For 8 crystals of space group R3m we calculated the effective hole mass and effective electron mass with PBE in CP2K 2026.2. The values are set out in the following table. Mean atomic masses are taken from the formulae rather than from the calculations.

\begin{tabular}{lrrr}
\hline
crystal & hole mass (mₑ) & electron mass (mₑ) & mean atomic mass (u) \\
\hline
ZnCdTe2 & 0.15 & 0.058 & 108.25 \\
AlGa3As2P2 & 0.15 & 0.074 & 55.99 \\
Ga5AsP4 & 0.18 & 0.080 & 54.74 \\
ZnS & 0.39 & 0.168 & 48.72 \\
SiC & 0.63 & 0.497 & 20.05 \\
ZrSnPb2O6 & 0.89 & 0.347 & 72.03 \\
Zn3AlInO6 & 1.04 & 0.225 & 39.45 \\
AgNO3 & 2.32 & 0.982 & 33.97 \\
\hline
\end{tabular}

The largest effective electron mass belongs to AgNO3 (0.982 mₑ) and the smallest to ZnCdTe2 (0.058 mₑ). The data suggest that the effective electron mass is generally larger for crystals with a larger effective hole mass. This does not hold for every pair. Zn3AlInO6 has the larger effective hole mass (1.04 mₑ against 0.63 mₑ for SiC), yet its effective electron mass is smaller: 0.225 mₑ against 0.497 mₑ. Averaged over the 3 crystals that contain oxygen, the effective electron mass is 0.518 mₑ. For the others the mean is 0.175 mₑ.

The calculations do not indicate which of these crystals can be made. Some have so far been described only on paper.